Table of volume per atom and formation energy for crystals that contain phosphorus

For 13 crystals that contain phosphorus, the volume per atom and formation energy were calculated with PBEsol in GPAW and collected in the table below. Whether every crystal in this data set can be made was not shown by these calculations. Some are known only on paper.

| crystal | volume per atom (Å³) | formation energy (eV/atom) |
|---|---|---|
| Mo2AsP3 (Cm) | 14.9 | −0.51 |
| Cu6AsP3 (R-3m) | 15.5 | 0.11 |
| CdRuP2 (R3m) | 20.3 | 0.09 |
| Rb2NbAsP (Immm) | 31.1 | −0.03 |
| WP2 (Cmc2_1) | 14.5 | −0.49 |
| TaPF (Cmmm) | 16.0 | −1.05 |
| Al2InAsP2 (Imm2) | 22.8 | −0.41 |
| FeNiBP (Pm) | 9.5 | −0.17 |
| K4CuP2 (R-3m) | 32.3 | −0.26 |
| Rb2Ti2Cu2PN3 (Fmm2) | 18.3 | −0.62 |
| AlIn4SbP4 (I-4) | 25.7 | −0.24 |
| AlIn3As3P (P3m1) | 26.0 | −0.25 |
| Ag2PSe (R-3m) | 18.3 | 0.18 |

Across these crystals, the formation energy and the volume per atom varied without any clear relation to each other.